**Calculated surface energy, density of states near the Fermi level and work function for films that contain titanium**

The table below lists the surface energy, density of states near the Fermi level and work function of 14 films that contain titanium. All values were calculated with PBEsol in VASP 6.6.1.

<table>
<tr><th>crystal</th><th>crystal structure</th><th>film</th><th>surface energy (J/m²)</th><th>DOS within 0.2 eV of the Fermi level (states/eV per atom)</th><th>work function (eV)</th></tr>
<tr><td>TiIrSi(010)</td><td>Pnma</td><td>3.8 Å</td><td>2.5</td><td>0.91</td><td>4.64</td></tr>
<tr><td>TiW(010)</td><td>Cmmm</td><td>11.3 Å</td><td>2.7</td><td>1.38</td><td>4.73</td></tr>
<tr><td>HfTiCuRu(110)</td><td>P4mm</td><td>4.4 Å</td><td>1.9</td><td>0.86</td><td>4.11</td></tr>
<tr><td>ZrTiS2(110)</td><td>P4mm</td><td>9.8 Å</td><td>0.6</td><td>0.73</td><td>3.32</td></tr>
<tr><td>TiAl2Cu(100)</td><td>Pmn2_1</td><td>4.1 Å</td><td>1.7</td><td>0.90</td><td>4.38</td></tr>
<tr><td>Ti2V2CN(100)</td><td>C2/m</td><td>6.8 Å</td><td>2.7</td><td>0.83</td><td>3.61</td></tr>
<tr><td>TiSi2(100)</td><td>Cmcm</td><td>3.5 Å</td><td>2.4</td><td>1.23</td><td>4.44</td></tr>
<tr><td>Zr2TiN3(001)</td><td>Immm</td><td>18.9 Å</td><td>2.9</td><td>0.47</td><td>2.97</td></tr>
<tr><td>TiB(010)</td><td>Pnma</td><td>9.1 Å</td><td>3.5</td><td>0.62</td><td>3.92</td></tr>
<tr><td>Ti2N(100)</td><td>rutile</td><td>7.4 Å</td><td>3.0</td><td>1.18</td><td>3.34</td></tr>
<tr><td>HfTiCu2Ge2(100)</td><td>I4mm</td><td>5.5 Å</td><td>2.3</td><td>0.85</td><td>4.19</td></tr>
<tr><td>TiMoN2(10-10)</td><td>P-3m1</td><td>12.3 Å</td><td>1.8</td><td>0.38</td><td>3.92</td></tr>
<tr><td>Ti3Nb(100)</td><td>I4/mmm</td><td>3.9 Å</td><td>1.8</td><td>1.48</td><td>4.21</td></tr>
<tr><td>ZrTiN2(11-20)</td><td>P-6m2</td><td>9.1 Å</td><td>2.8</td><td>0.54</td><td>3.64</td></tr>
</table>

The work function ranges from 2.97 eV for Zr2TiN3(001) to 4.73 eV for TiW(010). The density of states near the Fermi level and the work function tend to go together here. Where the density of states near the Fermi level is higher, the work function is mostly larger as well. Compare ZrTiS2(110) with TiMoN2(10-10): the density of states near the Fermi level of ZrTiS2(110) is higher (0.73 states/eV per atom against 0.38 states/eV per atom), while its work function is smaller (3.32 eV against 3.92 eV). This runs against the tendency. Another case that does not follow the tendency involves Ti2N(100) and HfTiCu2Ge2(100). With 1.18 states/eV per atom, the density of states near the Fermi level of Ti2N(100) is higher than the 0.85 states/eV per atom of HfTiCu2Ge2(100), while the work function of Ti2N(100) is smaller, 3.34 eV against 4.19 eV. Of the crystals listed, 3 contain zirconium. Their mean work function is 3.31 eV, while that of the others is 4.14 eV.